For 9 crystals that contain scandium we calculated the band gap, volume per atom and density of states near the Fermi level with PBE in CP2K 2026.2, and the results are in the table below. Unlike the other columns, the mean atomic mass needs no calculation beyond the formula.

```
crystal    structure  mean atomic mass (u)  band gap (eV)  volume per atom (Å³)  DOS within 0.2 eV of the Fermi level (states/eV per atom)
MgSc6CdC2      Fm-3m                  43.0            0.0                  19.3                                                        1.3
Li2ScTa         Pmm2                  59.9            0.0                  19.2                                                        0.8
Sc2SiGe         Amm2                  47.7            0.0                  18.7                                                        0.5
ScPd       CsCl type                  75.7            0.0                  18.2                                                        0.7
ScSi            Cmcm                  36.5            0.0                  18.1                                                        0.5
Sc2GaC2       I4/mmm                  36.7            0.0                  13.9                                                        0.4
Sc2BC2        I4/mmm                  24.9            0.0                  11.9                                                        0.4
Sc3NiC4         Immm                  30.2            0.0                  11.2                                                        0.3
ScHfH4          R-3m                  37.9            0.0                   8.7                                                        0.2
```

On the whole, the density of states near the Fermi level and the volume per atom go up together: a higher density of states near the Fermi level tends to come with a larger volume per atom. ScPd and Sc2SiGe do not follow this. The density of states near the Fermi level of ScPd is higher (0.7 states/eV per atom versus 0.5 states/eV per atom), but its volume per atom of 18.2 Å³ is smaller than the 18.7 Å³ of Sc2SiGe. Of all crystals in the table, MgSc6CdC2 has the largest volume per atom (19.3 Å³) and ScHfH4 the smallest volume per atom (8.7 Å³).